Results for films that contain zirconium: density of states near the Fermi level and work function

Each of the 10 films that contain zirconium in the table was calculated with optB88-vdW in CP2K 2026.2, and the rows give the resulting density of states near the Fermi level and work function. Structural relaxation was not part of these runs. It had been done before, with r2SCAN.

| crystal | crystal structure | film | DOS within 0.2 eV of the Fermi level (states/eV per atom) | work function (eV) |
|---|---|---|---|---|
| Zr2NbCN2(010) | Imm2 | 9.1 Å | 0.35 | 3.077 |
| ZrTiN2(010) | C2/m | 6.2 Å | 0.53 | 3.438 |
| MgZr(11-20) | R-3m | 6.1 Å | 1.15 | 3.566 |
| ZrB2(10-11) | P6/mmm | 12.9 Å | 0.22 | 4.354 |
| ZrHfN2(11-20) | P-6m2 | 4.7 Å | 0.66 | 3.866 |
| ZrNbC2(11-20) | R-3m | 9.6 Å | 0.39 | 3.744 |
| ZrHfTiN3(11-20) | P3m1 | 7.8 Å | 0.53 | 3.417 |
| Zr2CN(11-20) | R-3m | 4.9 Å | 0.44 | 3.618 |
| ZrWSi2(010) | Pmc2_1 | 14.9 Å | 0.59 | 3.766 |
| ZrHf4N5(010) | Immm | 4.5 Å | 0.50 | 3.083 |

In the density of states near the Fermi level column, the top value is found for MgZr(11-20) and the bottom value for ZrB2(10-11), 1.15 states/eV per atom and 0.22 states/eV per atom respectively. For this set of crystals, knowing the work function says little about the density of states near the Fermi level.